Shear modulus, electron–phonon coupling constant and electron mean free path at 300 K of crystals of four elements

I calculated the shear modulus, electron–phonon coupling constant and electron mean free path at 300 K of 6 crystals of four elements with r2SCAN, running the unnamed code, and set out the values in the table below.

| crystal | structure | shear modulus (GPa) | electron–phonon coupling λ | electron mean free path at 300 K (nm) |
|---|---|---|---|---|
| ZrHf2TiN4 | I-4m2 | 171.0 | 1.02 | 3.1 |
| TaNbCN | Pmm2 | 191.2 | 0.52 | 4.2 |
| HfTiCN | P4/mmm | 203.0 | 0.52 | 6.9 |
| NbWSi3Ge | P4mm | 164.7 | 0.21 | 13.6 |
| Ba2ZrTaO6 | Fm-3m | 95.5 | 0.20 | 14.0 |
| TaVRuW | F-43m | 109.9 | 0.15 | 19.4 |

The shear modulus ranges from 95.5 GPa for Ba2ZrTaO6 to 203.0 GPa for HfTiCN. By and large, electron–phonon coupling constant and shear modulus move in the same direction in this table. I note an exception in ZrHf2TiN4 and HfTiCN. Although ZrHf2TiN4 has a larger electron–phonon coupling constant (1.02) than HfTiCN (0.52), its shear modulus of 171.0 GPa is lower than the 203.0 GPa found for HfTiCN.